SIESTA calculations with revPBE+D3 gave the minimum direct gap and mean nearest-neighbour distance of the 7 crystals that contain zinc in the table. The mean atomic mass follows directly from each formula and is not an output of the calculations.

| crystal | structure | mean atomic mass (u) | minimum direct gap (eV) | mean nearest-neighbour distance (Å) |
|---|---|---|---|---|
| Zn3CdTe4 | Pm | 102 | 1.21 | 2.69 |
| MgZn2Te2Se | P3m1 | 82 | 0.83 | 2.61 |
| Zn3CdSe4 | Pm | 78 | 1.30 | 2.49 |
| ZnS | P6_3mc | 49 | 2.59 | 2.34 |
| ZnSnO2 | P4/nmm | 54 | 1.41 | 2.11 |
| ZnCdO2 | P3m1 | 52 | 0.21 | 2.04 |
| MgZnO2 | P3m1 | 30 | 1.95 | 2.00 |

The largest mean nearest-neighbour distance belongs to Zn3CdTe4, at 2.69 Å, and the smallest mean nearest-neighbour distance to MgZnO2, at 2.00 Å. Crystals with a larger mean nearest-neighbour distance tend to have a higher mean atomic mass. Not every pair fits. Although the mean nearest-neighbour distance of ZnS is larger than that of ZnSnO2 (2.34 Å, 2.11 Å), its mean atomic mass, 49 u, is lower than the 54 u of ZnSnO2.